Computed density, mean nearest-neighbour distance and band gap, crystals that contain lead

I ran HSE06 calculations in VASP for 10 crystals that contain lead and collected their density, mean nearest-neighbour distance and band gap in the table below. The mean atomic mass needs no calculation beyond the formula itself.

| crystal | mean atomic mass (u) | density (g/cm³) | mean nearest-neighbour distance (Å) | band gap (eV) |
|---|---|---|---|---|
| HgPbTe2 (P-4m2) | 166 | 6.62 | 2.9398 | 0.45 |
| ZnPb4Te5 (C2/m) | 153 | 7.79 | 3.0002 | 0.34 |
| MgHg2PbTe4 (R3m) | 143 | 6.28 | 2.8642 | 0.83 |
| Cs4Pb4I9Br3 (Pm) | 137 | 4.98 | 3.2938 | 3.25 |
| SiSnPb2Sb4 (I-4) | 131 | 7.86 | 2.9349 | 0.00 |
| BaCa2PbBiSbS (I4mm) | 112 | 5.44 | 2.9113 | 0.78 |
| HfPbO4 (I4_1md) | 75 | 9.51 | 2.0884 | 2.37 |
| Hf3PbO8 (Immm) | 73 | 9.46 | 2.0825 | 3.09 |
| BaGe2PbO6 (Fm-3m) | 59 | 8.40 | 2.0944 | 0.88 |
| SiPbO4 (I-4) | 50 | 4.46 | 1.6954 | 3.62 |

Sorting by mean nearest-neighbour distance roughly sorts by mean atomic mass too, since larger mean nearest-neighbour distances tend to come with higher mean atomic masses. Cs4Pb4I9Br3 and HgPbTe2 go against this. Cs4Pb4I9Br3 has the larger mean nearest-neighbour distance of the two, 3.2938 Å compared with 2.9398 Å, but its mean atomic mass, 137 u, is lower than the 166 u of HgPbTe2. Likewise, SiSnPb2Sb4 does not follow the trend when set against MgHg2PbTe4: with 2.9349 Å its mean nearest-neighbour distance is larger than the 2.8642 Å of MgHg2PbTe4, and still its mean atomic mass is lower (131 u vs. 143 u). Similar mean nearest-neighbour distance does not mean similar mean atomic mass here: HgPbTe2 (2.9398 Å, 166 u) and BaCa2PbBiSbS (2.9113 Å, 112 u).